### Crystals that contain arsenic and their calculated formation energy, bulk modulus and shear modulus

The formation energy, bulk modulus and shear modulus of 9 crystals that contain arsenic, calculated at the PBEsol level with the unnamed code, are listed in the table.

| crystal | structure | formation energy (eV/atom) | bulk modulus (GPa) | shear modulus (GPa) |
|---|---|---|---|---|
| Si3As3N | P6_3/m | -0.044 | 71.69 | 32.24 |
| MgPbAsP | I2_12_12_1 | -0.087 | 48.51 | 19.66 |
| ZnCdSn2As2P2 | P1 | -0.123 | 62.61 | 31.04 |
| GaIn3SbAs3 | Amm2 | -0.131 | 52.59 | 25.63 |
| Ga4Sb3As | P-43m | -0.150 | 54.88 | 32.71 |
| GaIn5As2P4 | P1 | -0.223 | 65.11 | 32.65 |
| AlIn2AsP2 | P3m1 | -0.275 | 68.18 | 33.79 |
| Th4AsP3 | Im-3m | -1.224 | 112.78 | 50.27 |
| Ba2TaAsO6 | Fm-3m | -2.566 | 152.03 | 76.02 |

The upper end of the bulk modulus range is occupied by Ba2TaAsO6 (152.03 GPa) and the lower end by MgPbAsP (48.51 GPa). A higher shear modulus is generally accompanied by a higher bulk modulus, although the trend is not strict. One counterexample is found in Ga4Sb3As, whose shear modulus is higher than that of Si3As3N (32.71 GPa against 32.24 GPa) while its bulk modulus is lower (54.88 GPa against 71.69 GPa).

Whether all of these crystals can be synthesised is not established by calculations of this kind, and some are known only in theory.